# Change in volume per atom, distance to the site's neighbours and substitution energy in a set of point defects in crystals that contain lead

Here are 14 point defects in crystals that contain lead. The columns show change in volume per atom, distance to the site's neighbours and substitution energy. These are calculated values. The method is PBE, and the program is Quantum ESPRESSO.

```
crystal     crystal structure                                                               defect  change in volume (%)  mean distance to neighbours (Å)  substitution energy (eV)
La2TiPbO6                 R-3                                           Bi-doped, cell of 40 atoms                  4.60                            2.237                      7.20
Sr3PbO                  Pm-3m                                           Cl-doped, cell of 35 atoms                  4.17                            2.872                      3.04
PbSe                rock salt                                           Au-doped, cell of 32 atoms                 −2.08                            2.931                      2.31
Si2PbC3                  Imm2                                           Ga-doped, cell of 30 atoms                  1.40                            2.045                      1.97
PbTe                rock salt                                           Sb-doped, cell of 32 atoms                 −0.67                            3.191                      1.42
SrAg4PbO4                  C2                                           Cl-doped, cell of 30 atoms                  5.80                            2.592                      1.27
Pb6Te5Se                 C2/m                                           As-doped, cell of 24 atoms                 −2.35                            3.051                      1.25
ZrTiPb2O6                P4mm                                           In-doped, cell of 40 atoms                  0.25                            2.312                      0.98
PdPb2                  I4/mcm                                           Zn-doped, cell of 24 atoms                  1.27                            3.031                      0.53
GePb              zinc blende                                            P-doped, cell of 32 atoms                 −0.05                            2.765                      0.09
Zn3Sn2PbP6              P-4m2                                           Se-doped, cell of 24 atoms                  2.40                            2.650                     −0.14
PbS                    I4/mmm  Cl-doped, −0.5% biaxial strain in the (001) plane, cell of 32 atoms                  0.40                            3.119                     −0.19
MnPbO4                   Cmmm  Cr-doped, −1.2% biaxial strain in the (001) plane, cell of 24 atoms                  0.26                            1.936                     −0.58
CaTi2PbO6                P4mm                                           Al-doped, cell of 40 atoms                  1.22                            2.359                     −1.17
```

In this set, the change in volume per atom does not follow the substitution energy in any clear way. The substitution energy of Cl-doped SrAg4PbO4 is 1.27 eV. The substitution energy of As-doped Pb6Te5Se is 1.25 eV, nearly the same. The change in volume per atom is 5.80 % for Cl-doped SrAg4PbO4 and −2.35 % for As-doped Pb6Te5Se. Bi-doped La2TiPbO6 has the highest substitution energy in the table, at 7.20 eV. Al-doped CaTi2PbO6 has the lowest, at −1.17 eV. The defect energies are for neutral defects. The reference for exchanged atoms is the pure elements.